Table entries give the formation energy, maximum atomic spin moment and mean nearest-neighbour distance for 9 crystals of space group Cmmm that contain oxygen. These values come from r2SCAN calculations carried out in the unnamed code.

```
crystal    formation energy (eV/atom)  max. spin moment of an atom (μB)  mean nearest-neighbour distance (Å)
VIrO4                          -1.759                             0.865                               1.9307
TiNbV2O8                       -2.876                             1.142                               1.9528
BaNi3O4                        -1.450                             1.200                               1.9731
TiNbRu2O8                      -2.130                             0.893                               1.9736
Hf2VWO8                        -3.031                             1.929                               1.9748
Zr2VWO8                        -2.995                             1.942                               1.9773
InMoO4                         -1.960                             0.625                               1.9781
HfTi2MoO8                      -3.067                             0.978                               1.9789
HfTi2WO8                       -3.061                             0.591                               1.9819
```

The mean nearest-neighbour distance ranges from 1.9307 Å for VIrO4 to 1.9819 Å for HfTi2WO8. A larger mean nearest-neighbour distance usually goes together with a lower formation energy in this table.

The tendency does not hold for InMoO4 and TiNbV2O8. Of the two, InMoO4 has the larger mean nearest-neighbour distance, at 1.9781 Å compared with 1.9528 Å. Its formation energy, however, is higher: -1.960 eV/atom compared with -2.876 eV/atom. The mean nearest-neighbour distance hardly separates TiNbRu2O8 (1.9736 Å) from Hf2VWO8 (1.9748 Å). The formation energy does, with -2.130 eV/atom against -3.031 eV/atom.